## Elastic constant C12, transverse speed of sound and longitudinal speed of sound for a set of crystals that contain scandium

This table holds calculated values of the elastic constant C12, transverse speed of sound and longitudinal speed of sound for 14 crystals that contain scandium, obtained with PBEsol in VASP.

| crystal | C12 (GPa) | transverse speed of sound (km/s) | longitudinal speed of sound (km/s) |
|---|---|---|---|
| MgScInC2 (P-4m2) | 96 | 3.0 | 5.7 |
| Mg2Sc6N (Fm-3m) | 50 | 3.8 | 6.4 |
| Lu2ScInN4 (I-4m2) | 96 | 3.7 | 6.2 |
| Sc2Ti2O7 (Fd-3m) | 116 | 4.9 | 9.0 |
| YSc2AlN4 (I4/mmm) | 91 | 5.4 | 9.1 |
| ScInW2O8 (P-3m1) | 45 | 1.9 | 3.5 |
| Sc2InCuO4 (P-6m2) | 71 | 3.2 | 6.3 |
| Sc3SnN (Pm-3m) | 60 | 4.0 | 6.6 |
| ScBS3 (R-3c) | 69 | 3.5 | 6.7 |
| Sc3C2F (P-3m1) | 74 | 4.1 | 7.3 |
| ScHf3B8 (P6/mmm) | 56 | 5.2 | 7.9 |
| Sc3GaC (Pm-3m) | 38 | 4.7 | 7.5 |
| Sc2CdSe4 (I-4) | 19 | 1.4 | 2.8 |
| ScNiP (half-Heusler) | 93 | 3.9 | 7.0 |

- The longitudinal speed of sound is highest for YSc2AlN4, at 9.1 km/s, and lowest for Sc2CdSe4, at 2.8 km/s.
- The table shows a general tendency for the longitudinal speed of sound to increase along with the transverse speed of sound, although not in every case.
- Compared with ScBS3, Mg2Sc6N has a higher transverse speed of sound, 3.8 km/s against 3.5 km/s, but a longitudinal speed of sound that is lower, 6.4 km/s against 6.7 km/s.
- Of the crystals in the table, 4 contain indium. Their mean longitudinal speed of sound is 5.4 km/s, that of the others 7.0 km/s.